For 9 crystals of space group R-3m, the band gap, elastic constant C11 and Poisson's ratio given here were computed at the r2SCAN level using the unnamed plane-wave code.

| crystal | band gap (eV) | C11 (GPa) | Poisson's ratio |
|---|---|---|---|
| ScAuO2 | 2.2 | 216.0 | 0.3654 |
| AlGaAu2O4 | 0.5 | 294.6 | 0.3378 |
| Pt4GeTe5 | 0.0 | 162.9 | 0.3183 |
| Cu4GeTe5 | 0.0 | 112.1 | 0.3114 |
| SrNiBr6 | 0.0 | 12.5 | 0.2756 |
| MgSn2Sb2 | 0.0 | 88.6 | 0.2614 |
| MgSn2As2 | 0.0 | 102.3 | 0.2520 |
| Ge2SeS3 | 0.2 | 107.2 | 0.2479 |
| Sn2SeS3 | 1.1 | 82.4 | 0.2325 |

The elastic constants C11 range from 12.5 GPa for SrNiBr6 to 294.6 GPa for AlGaAu2O4. Taken as a whole, the entries with a higher elastic constant C11 also show a higher Poisson's ratio in most cases. A case that does not fit is the comparison of Ge2SeS3 (elastic constant C11 107.2 GPa, Poisson's ratio 0.2479) with SrNiBr6 (elastic constant C11 12.5 GPa, Poisson's ratio 0.2756), where the higher elastic constant C11 is accompanied by a lower Poisson's ratio.